Computed densities of states near the Fermi level for a set of crystals that contain niobium

For 9 crystals that contain niobium, the densities of states near the Fermi level were calculated with PBE using GPAW, and the results are collected in the table below. These calculations start from structures that had already been relaxed with LDA. The mean atomic mass column is taken from the formula rather than from the calculations.

| crystal | structure | mean atomic mass (u) | DOS within 0.2 eV of the Fermi level (states/eV per atom) |
|---|---|---|---|
| NbSiO4 | I-4m2 | 31 | 0.55 |
| NbRuO4 | Cmmm | 43 | 0.64 |
| NbCu2BrN2 | P-6m2 | 55 | 0.71 |
| ZrNbC | P2/m | 65 | 0.64 |
| TaNb2C3 | Immm | 67 | 0.32 |
| SrNbTeO2 | P4/mmm | 68 | 0.41 |
| TaNbC2 | P-6m2 | 74 | 0.41 |
| NbW2C2N | P3m1 | 83 | 0.21 |
| Ta2Nb2Bi3As | C2 | 156 | 0.28 |

The highest density of states near the Fermi level in the table belongs to NbCu2BrN2, at 0.71 states/eV per atom, and the lowest to NbW2C2N, at 0.21 states/eV per atom. As a rule, though not in every case, the mean atomic mass is lower where the density of states near the Fermi level is higher. For NbCu2BrN2 and NbSiO4 the pattern is reversed: NbCu2BrN2 has the higher density of states near the Fermi level (0.71 states/eV per atom vs 0.55 states/eV per atom) but the higher mean atomic mass (55 u vs 31 u).